I calculated the formation energy, density and effective hole mass of 18 crystals of space group Pmm2 that contain phosphorus with r2SCAN, using VASP 6.6.1, and collect the results in the table below.

```
crystal      formation energy (eV/atom)  density (g/cm³)  hole mass (mₑ)
In3As2P                          -0.380            5.278             0.1
Ga3In3As5P                       -0.400            5.296             0.1
In3BAs2P2                        -0.138            5.145             0.1
AlGa3Sb3P                        -0.281            4.934             0.1
In3AsP2                          -0.373            5.004             0.1
In4AsP3                          -0.372            4.932             0.1
AlGa5As4P2                       -0.498            4.659             0.2
AlIn5As2P4                       -0.423            4.725             0.2
AlIn5P6                          -0.425            4.399             0.2
AlGaAsP                          -0.578            3.903             0.2
B4SbAsP2                         -0.100            4.603             0.3
AlGa3P3N                         -0.535            4.069             0.3
Al3Ga3As2P4                      -0.594            3.689             0.3
AlIn5As5P                        -0.422            5.167             0.3
Al3SbAsP                         -0.499            3.553             0.3
Al4SbAs2P                        -0.535            3.592             0.4
SrPbPBr                          -0.966            4.016             1.1
BaCaPI                           -1.370            3.023             1.2
```

The calculated density is lowest for BaCaPI, with 3.023 g/cm³, and highest for Ga3In3As5P, with 5.296 g/cm³. The density and the effective hole mass broadly run against each other in this table. A higher density usually comes with a smaller effective hole mass.

The trend breaks down for AlIn5As5P relative to AlGa5As4P2. Its density is higher, at 5.167 g/cm³ against 4.659 g/cm³, but its effective hole mass is larger, at 0.3 mₑ against 0.2 mₑ. I also find the opposite behaviour for B4SbAsP2 and AlGaAsP, where the higher density belongs to B4SbAsP2 (4.603 g/cm³, compared with 3.903 g/cm³ for AlGaAsP) but the effective hole mass of B4SbAsP2, 0.3 mₑ, is larger than the 0.2 mₑ obtained for AlGaAsP. Although the density is almost equal for AlGa3P3N (4.069 g/cm³) and SrPbPBr (4.016 g/cm³), the effective hole mass is 0.3 mₑ for the former and 1.1 mₑ for the latter.

I note that such calculations cannot tell whether each of these crystals can actually be made, and some exist only as hypothetical structures.